**Results for point defects in crystals that contain tungsten: outward shift of the neighbours and maximum shift of a host atom**

The table below lists the outward shift of the neighbours and maximum shift of a host atom of 8 point defects in crystals that contain tungsten. All values were calculated with PET-MAD-S 1.6 in UPET 0.3.1.

```
crystal,crystal structure,defect,mean outward shift of neighbours (Å),max. shift of a host atom (Å)
TaWN2,P3m1,"N vacancy (next to 3 Ta and 1 W), +0.8% biaxial strain in the (0001) plane, cell of 31 atoms",0.1,0.706
W2MoN3,R32,"Mo vacancy, cell of 23 atoms",0.1,0.072
W3MoN4,Cm,"N vacancy (next to 6 W), cell of 23 atoms",0.0,0.056
TiWC,P3m1,"Ti vacancy, cell of 26 atoms",0.0,0.056
Al10WMo,P312,"W-on-Al antisite (site 5 of 5), cell of 36 atoms",0.0,0.053
ReW2O9,Cmmm,"Re-on-W antisite, cell of 24 atoms",0.0,0.039
WSi2,I4/mmm,"W vacancy, cell of 26 atoms",0.0,0.026
WMo3N4,P-3m1,"Mo-on-W antisite, cell of 32 atoms",0.0,0.013
```

At the upper end of the maximum shift of a host atom values is the N vacancy in TaWN2, with 0.706 Å. At the lower end is the Mo-on-W antisite in WMo3N4, with 0.013 Å. The outward shift of the neighbours and the maximum shift of a host atom mostly move in the same direction. A crystal with a larger outward shift of the neighbours usually also has a larger maximum shift of a host atom.